# Computed formation energy, band gap and effective electron mass for a set of crystals of three elements

Here the formation energy, band gap and effective electron mass of 10 crystals of three elements are shown. Each value was calculated in VASP, with PBEsol as the method.

| crystal | structure | formation energy (eV/atom) | band gap (eV) | electron mass (mₑ) |
|---|---|---|---|---|
| GdScO3 | Pnma | -3.6292 | 3.282 | 3.456 |
| Ba2ClF3 | Pn-3m | -3.4310 | 5.969 | 0.490 |
| Sc3InO6 | R-3 | -3.1213 | 3.878 | 0.528 |
| In2PO5 | P-1 | -1.9554 | 2.244 | 0.606 |
| K6ICl5 | Cmmm | -1.8954 | 4.500 | 0.415 |
| LaInSe3 | Pnma | -1.2335 | 0.878 | 0.340 |
| Na3BS3 | C2/c | -0.9543 | 2.474 | 1.437 |
| NaLi3S6 | Cm | -0.7246 | 0.887 | 0.383 |
| Ga2AsP | P-4m2 | -0.3521 | 1.046 | 0.073 |
| Au2BiS3 | P2_1/c | -0.1644 | 0.649 | 1.178 |

A higher formation energy mostly goes with a smaller band gap in this table, but not in every case. Not all crystals follow the trend, as K6ICl5 and GdScO3 show. The formation energy is higher for K6ICl5 (-1.8954 eV/atom versus -3.6292 eV/atom), but the band gap of K6ICl5, 4.500 eV, is larger than that of GdScO3, 3.282 eV.

A further exception is found for Ga2AsP and LaInSe3. The higher formation energy is held by Ga2AsP (-0.3521 eV/atom against -1.2335 eV/atom), yet its band gap is larger: 1.046 eV compared with 0.878 eV for LaInSe3. The band gap ranges from 0.649 eV for Au2BiS3 to 5.969 eV for Ba2ClF3. Band gaps calculated with PBEsol are usually smaller than measured ones.